This table holds surface energy, minimum direct gap and ionisation energy of 15 films with (10-10) faces, each computed with PBEsol using VASP.

```
crystal           crystal structure    film  surface energy (J/m²)  minimum direct gap (eV)  ionisation energy (eV)
TaSiC2(10-10)                P6_3mc   5.5 Å                    1.9                    0.275                    5.18
InN(10-10)                 wurtzite   6.1 Å                    1.3                    0.622                    5.25
Pb4SeS3(10-10)                 R-3m   3.6 Å                    0.5                    0.755                    4.49
Al6SeC3S2(10-10)               P31m   5.2 Å                    1.3                    0.812                    4.55
Mg6Te5Se(10-10)               P-3m1   7.1 Å                    0.7                    0.931                    4.22
LiSbTe2(10-10)                P-3m1   7.4 Å                    0.3                    0.940                    5.02
Ga5InAs6(10-10)                P31m  12.1 Å                    0.6                    1.120                    5.08
AlInCu2O4(10-10)              P-3m1   5.3 Å                    0.7                    1.208                    5.07
ZnTe(10-10)                wurtzite  14.8 Å                    0.3                    1.564                    5.14
Cd2SeS(10-10)                P6_3mc   3.7 Å                    0.3                    1.647                    5.63
Sc2GaInO6(10-10)              P-3m1   5.8 Å                    1.0                    1.815                    5.93
YAuO2(10-10)               P6_3/mmc  12.2 Å                    0.7                    2.510                    5.53
MgO(10-10)                 wurtzite  14.3 Å                    1.4                    3.022                    5.46
KTlCl2(10-10)                 P-3m1   3.7 Å                    0.2                    3.397                    5.78
Li2HfF6(10-10)                P-31m  17.2 Å                    0.3                    7.609                    8.81
```

Where the ionisation energy is higher, the minimum direct gap is larger in most cases. The comparison between TaSiC2(10-10) and Mg6Te5Se(10-10) breaks the pattern. The ionisation energy is 5.18 eV for TaSiC2(10-10) and 4.22 eV for Mg6Te5Se(10-10), but the minimum direct gap of TaSiC2(10-10), 0.275 eV, is smaller than the 0.931 eV found for Mg6Te5Se(10-10). Li2HfF6(10-10) has the highest ionisation energy (8.81 eV), Mg6Te5Se(10-10) the lowest (4.22 eV). Averaged over the 4 crystals that contain selenium, the ionisation energy is 4.72 eV, against 5.66 eV for the remaining ones.